Calculated ionisation energy, band gap, electron affinity and effective electron mass, sheets that contain tin

The table covers 12 sheets that contain tin. Their ionisation energy, band gap, electron affinity and effective electron mass were not measured but calculated, using rev-vdW-DF2 as implemented in VASP.

| crystal | form | ionisation energy (eV) | band gap (eV) | electron affinity (eV) | electron mass (mₑ) |
|---|---|---|---|---|---|
| SnO2 | single layer | 8.58 | 2.6 | 6.00 | 0.35 |
| SnS2 | 5 layers | 6.76 | 1.3 | 5.50 | 0.39 |
| Hf2SnS6 | single layer | 6.70 | 1.0 | 5.66 | 0.49 |
| ZrSnF6 | 2 layers | 6.55 | 4.1 | 2.42 | 0.92 |
| SnSe2 | 4 layers | 6.07 | 0.5 | 5.57 | 0.32 |
| GeSnS3 | single layer | 5.80 | 1.8 | 3.99 | 0.83 |
| V2Sn3O8 | single layer | 5.79 | 2.2 | 3.60 | 1.40 |
| NbSn2BiO6 | single layer | 5.70 | 2.8 | 2.90 | 5.12 |
| Sn2SbS2I3 | 2 layers | 5.51 | 1.0 | 4.56 | 0.32 |
| HfSnO3 | 2 layers | 5.22 | 2.6 | 2.62 | 0.99 |
| MgSnO2 | 3 layers | 5.10 | 1.3 | 3.83 | 0.53 |
| Sn2BiSb3Te8 | 2 layers | 4.93 | 0.4 | 4.55 | 0.10 |

At the two ends of the range of electron affinity stood SnO2 with 6.00 eV and ZrSnF6 with 2.42 eV. A larger effective electron mass tended to go with a smaller electron affinity in this table. Hf2SnS6 and Sn2BiSb3Te8 did not fit this. The effective electron mass of Hf2SnS6 was larger (0.49 mₑ against 0.10 mₑ), but its electron affinity, 5.66 eV, was larger than the 4.55 eV of Sn2BiSb3Te8.